The table lists the Sommerfeld coefficient, quasiparticle mass enhancement and maximum instantaneous d-shell moment of 13 crystals that contain rhodium, calculated with PBEsol+DMFT in w2dynamics 1.1.5 on the bands of Quantum ESPRESSO 7.5. Relaxation of the crystal structures had been done with r2SCAN before the present calculations. The calculations assume a paramagnet at 600 K.

```
crystal,structure,Sommerfeld coefficient γ (mJ/(K²·mol of atoms)),mass enhancement,max. instantaneous moment of a d shell (μB)
CrRh3,Cu3Au type,9.061,2.9,2.826
V3Rh5,Amm2,3.338,1.4,1.968
V7Rh,Im-3m,3.871,1.3,1.904
Au3Rh,Cu3Au type,2.381,1.3,1.199
PdRhO2,R-3m,0.456,1.3,1.032
RhRu,WC type,3.196,1.2,1.617
V3Rh12Sb,Im-3m,1.805,1.2,1.857
GaRh5P,P4/mmm,1.895,1.2,1.249
RhIrMo6,Pm-3,3.601,1.1,1.774
AlGaRh2,R-3m,0.741,1.1,1.156
In3Rh2,P-3m1,1.659,1.1,1.134
RhW,P4/mmm,1.167,1.0,1.266
In6Rh,P4/mmm,1.249,1.0,1.122
```

On the whole, a larger Sommerfeld coefficient goes with a larger maximum instantaneous d-shell moment. Au3Rh and V3Rh12Sb go against this tendency: Au3Rh has the larger Sommerfeld coefficient of the two (2.381 mJ/(K²·mol of atoms) against 1.805 mJ/(K²·mol of atoms)), yet its maximum instantaneous d-shell moment, 1.199 μB, is smaller than that of V3Rh12Sb, 1.857 μB. No crystal here exceeds CrRh3 in maximum instantaneous d-shell moment, and none falls below PdRhO2. Among the crystals, 3 contain vanadium. Their maximum instantaneous d-shell moments average 1.910 μB, those of the others 1.438 μB.